For this table we took 16 crystals that contain rhodium and ran PBE calculations in CP2K to get their volume per atom and density. The mean atomic mass was simply worked out from each formula and was not part of the calculated results.

| crystal | mean atomic mass (u) | volume per atom (Å³) | density (g/cm³) |
|---|---|---|---|
| YNiRh4 (Cmmm) | 93.21 | 16.458 | 9.404 |
| RhIrO4 (Cmmm) | 59.85 | 10.802 | 9.201 |
| YRh (CsCl type) | 95.91 | 20.267 | 7.858 |
| RhGe (wurtzite) | 87.77 | 21.081 | 6.913 |
| Al4Rh3 (I4/mmm) | 59.52 | 15.031 | 6.576 |
| CuRh (WC type) | 83.23 | 13.466 | 10.263 |
| InRh (CsCl type) | 108.86 | 17.162 | 10.533 |
| YRh2 (cubic Laves) | 98.24 | 18.034 | 9.046 |
| HfRhSb (half-Heusler) | 134.39 | 22.115 | 10.091 |
| AlRh (C2/m) | 64.95 | 14.032 | 7.685 |
| ZrRh (CsCl type) | 97.07 | 18.038 | 8.936 |
| Li2GaRhO4 (P-3m1) | 31.31 | 11.720 | 4.437 |
| InRh2Ge3 (Fmm2) | 89.75 | 17.356 | 8.587 |
| ScRh6C2S2 (Pm) | 68.23 | 13.832 | 8.191 |
| Ta4Al11Rh (C222) | 70.22 | 15.830 | 7.366 |
| TiRh (P4/mmm) | 75.39 | 15.065 | 8.310 |

- The largest volume per atom in the table belonged to HfRhSb (22.115 Å³), and the smallest volume per atom belonged to RhIrO4 (10.802 Å³).
- On the whole, volume per atom and mean atomic mass moved together here. Where the volume per atom was larger, the mean atomic mass was mostly higher.
- Take RhGe and InRh. RhGe had a larger volume per atom (21.081 Å³ vs. 17.162 Å³) but a lower mean atomic mass (87.77 u vs. 108.86 u), which went against the trend.